# Calculated maximum shift of a host atom and defect formation energy for boron interstitials

We calculated the maximum shift of a host atom and defect formation energy of 12 boron interstitials with PET-OMat-S, using UPET. The results are summarized in the table.

| crystal | crystal structure | defect | max. shift of a host atom (Å) | defect formation energy (eV) |
|---|---|---|---|---|
| BP | zinc blende | B interstitial, cell of 55 atoms | 0.736 | 5.3 |
| WSi2 | I4/mmm | B interstitial, cell of 28 atoms | 0.253 | 2.5 |
| Ag | hcp | B interstitial, −0.75% biaxial strain in the (0001) plane, cell of 37 atoms | 0.115 | 2.1 |
| VBC | P-6m2 | B interstitial, cell of 37 atoms | 0.739 | 2.9 |
| IrO2 | P4_2/mnm | B interstitial, cell of 25 atoms | 0.332 | 0.0 |
| VMo3N4 | P-3m1 | B interstitial, cell of 33 atoms | 0.153 | 4.0 |
| Ga2BP3 | Cc | B interstitial, cell of 37 atoms | 0.848 | 2.8 |
| WMoN2 | P3m1 | B interstitial, cell of 37 atoms | 1.157 | 0.1 |
| CrBe2 | P6_3/mmc | B interstitial, cell of 37 atoms | 0.589 | 2.7 |
| Nb3C2I | P-3m1 | B interstitial, cell of 25 atoms | 1.488 | 1.9 |
| AlIr | CsCl type | B interstitial, cell of 33 atoms | 0.343 | 4.1 |
| WGe2 | I4/mmm | B interstitial, cell of 28 atoms | 0.255 | 3.0 |

The maximum shift of a host atom is largest for the B interstitial in Nb3C2I and smallest for the B interstitial in Ag, with values of 1.488 Å and 0.115 Å. There is no clear connection between the maximum shift of a host atom and the defect formation energy of these crystals. The crystals the B interstitial in BP and the B interstitial in VBC have nearly the same maximum shift of a host atom (0.736 Å and 0.739 Å), but clearly different values of the defect formation energy: 5.3 eV and 2.9 eV. All defects are taken as neutral. Their energies refer to atoms exchanged with the pure elements.